We report calculated lattice parameter a and bulk modulus for 6 crystals with the rock-salt structure. Calculations used PBEsol+D3(BJ) in SIESTA.

| crystal | a (Å) | bulk modulus (GPa) |
|---|---|---|
| NaBr | 5.82 | 27.1 |
| NaCl | 5.51 | 30.4 |
| MgSe | 5.42 | 71.8 |
| CuCl | 4.95 | 82.4 |
| MgS | 5.14 | 82.9 |
| MgO | 4.20 | 166.3 |

The bulk modulus of MgO, 166.3 GPa, is the maximum of the set. The minimum, 27.1 GPa, belongs to NaBr. Crystals with a larger lattice parameter a tend to have a lower bulk modulus. Compared with CuCl, MgS has a larger lattice parameter a (5.14 Å against 4.95 Å), while its bulk modulus is higher (82.9 GPa against 82.4 GPa).